# Point defects in crystals that contain cadmium: gap between filled and empty levels, defect formation energy and outward shift of the neighbours

This table holds gap between filled and empty levels, defect formation energy and outward shift of the neighbours for 12 point defects in crystals that contain cadmium. The calculations used PBEsol as implemented in VASP.

| crystal | crystal structure | defect | gap between filled and empty levels (eV) | defect formation energy (eV) | mean outward shift of neighbours (Å) |
|---|---|---|---|---|---|
| MgZnCdO3 | Cm | Mg-on-Zn antisite, +1% biaxial strain in the (11-20) plane, cell of 24 atoms | 1.1 | −2.844 | 0.0 |
| Cd2SbPS6 | – | S vacancy (3-fold site), sheet, cell of 29 atoms | 1.4 | −0.058 | −0.3 |
| Zn2CdHgS4 | P3m1 | Cd-on-Zn antisite (site 1 of 2), +2.4% biaxial strain in the (0001) plane, cell of 32 atoms | 0.7 | 0.179 | 0.1 |
| MgZnCd2S4 | P3m1 | Cd-on-Zn antisite, +0.5% biaxial strain in the (0001) plane, cell of 32 atoms | 1.5 | 0.201 | 0.1 |
| Zn3CdSeS3 | P3m1 | Se-on-S antisite (next to 3 Cd and 1 Zn), +3% biaxial strain in the (0001) plane, cell of 32 atoms | 1.2 | 0.308 | 0.1 |
| HgCdTe2 | P3m1 | Hg-on-Cd antisite, cell of 36 atoms | 0.0 | 0.476 | 0.0 |
| Zn2CdHg3Te6 | P3m1 | Te vacancy (site 6 of 6), cell of 35 atoms | 0.2 | 1.280 | −0.5 |
| Cd2HgTe2Se | P3m1 | Se vacancy, cell of 23 atoms | 0.4 | 2.589 | 0.0 |
| CdGeH2O4 | Pm | H vacancy (site 2 of 2), cell of 31 atoms | 0.0 | 2.684 | 0.1 |
| MgCdCl4 | – | Cl vacancy (next to 1 Cd and 2 Mg), sheet, cell of 23 atoms | 0.5 | 3.644 | 0.0 |
| CdCO3 | R-3c | O vacancy, cell of 29 atoms | 2.6 | 4.348 | −0.2 |
| ZnAl4CdO8 | Cm | O vacancy (site 2 of 8), cell of 27 atoms | 0.7 | 5.824 | 0.3 |

Sorted by gap between filled and empty levels, the crystals show no clear pattern in defect formation energy.

The defects are neutral. Their energies are for atoms exchanged with the pure elements.